Table 1 lists the longitudinal speed of sound, Debye temperature, formation energy and shear modulus of 6 crystals of space group P4/mmm. I calculated all values with MACE-MPA-0 in MACE.

```
crystal,longitudinal speed of sound (km/s),elastic Debye temperature (K),formation energy (eV/atom),shear modulus (GPa)
Y3Zn2Ag,4.138,268.59,-0.366,32.13
Al2RhMo,5.866,441.21,-0.512,76.86
V5Mo3,6.254,357.80,-0.103,52.30
Sr2HfNbO6,6.490,493.26,-3.194,82.55
Nb2AgRu,4.776,311.43,0.008,55.42
KCuO,4.231,293.39,-0.956,18.87
```

The calculated Debye temperature is lowest for Y3Zn2Ag, with 268.59 K, and highest for Sr2HfNbO6, with 493.26 K. As a rule, though not without exception, a crystal with a higher longitudinal speed of sound also has a higher Debye temperature here. I find a departure from this tendency in V5Mo3 and Al2RhMo. The longitudinal speed of sound is 6.254 km/s for V5Mo3 and 5.866 km/s for Al2RhMo, so it is higher for V5Mo3, yet the Debye temperature of V5Mo3, 357.80 K, is lower than the 441.21 K of Al2RhMo.